Point defects in crystals that contain silicon: maximum atomic spin moment and maximum gap near the Fermi level

Here we collect the maximum atomic spin moment and maximum gap near the Fermi level of 9 point defects in crystals that contain silicon. The values come from calculations with PBE+D3, run in VASP. The crystal structures had been relaxed with PBEsol before these calculations.

\begin{tabular}{lrrrr}
\hline
crystal & crystal structure & defect & max. spin moment of an atom (μB) & max. gap near the Fermi level (eV) \\
\hline
SiO2 & I4\_1/amd & Ag-doped, cell of 30 atoms & 0.4 & 4.0 \\
Si2GeO6 & C2 & Ge vacancy, cell of 35 atoms & 0.7 & 3.4 \\
Si3GeO8 & C2 & Si vacancy (site 2 of 2), cell of 47 atoms & 0.7 & 3.2 \\
Si5GeN8 & I-4 & Si vacancy (site 1 of 2), cell of 27 atoms & 0.5 & 3.0 \\
SiGeO4 & P2\_1 & Ge vacancy, cell of 23 atoms & 0.8 & 2.5 \\
Si3N4 & I-43d & Ge-doped, cell of 28 atoms & 0.3 & 2.1 \\
Si2GeN4 & P2\_1/m & O-doped, cell of 28 atoms & 0.3 & 2.0 \\
Si2N2O & Cmc2\_1 & N vacancy, cell of 29 atoms & 0.1 & 1.8 \\
Si3Ge3N8 & R3 & N vacancy (next to 3 Ge), cell of 27 atoms & 0.1 & 1.6 \\
\hline
\end{tabular}

The maximum atomic spin moment and the maximum gap near the Fermi level tend to rise together. A larger maximum atomic spin moment usually goes with a larger maximum gap near the Fermi level. The Ge vacancy in SiGeO4 and Ag-doped SiO2 break the pattern. The maximum atomic spin moment is 0.8 μB for the Ge vacancy in SiGeO4 and 0.4 μB for Ag-doped SiO2. The maximum gap near the Fermi level is 2.5 eV for the Ge vacancy in SiGeO4 and 4.0 eV for Ag-doped SiO2, so that of the Ge vacancy in SiGeO4 is smaller. The maximum gap near the Fermi level is largest for Ag-doped SiO2, at 4.0 eV. It is smallest for the N vacancy in Si3Ge3N8, at 1.6 eV.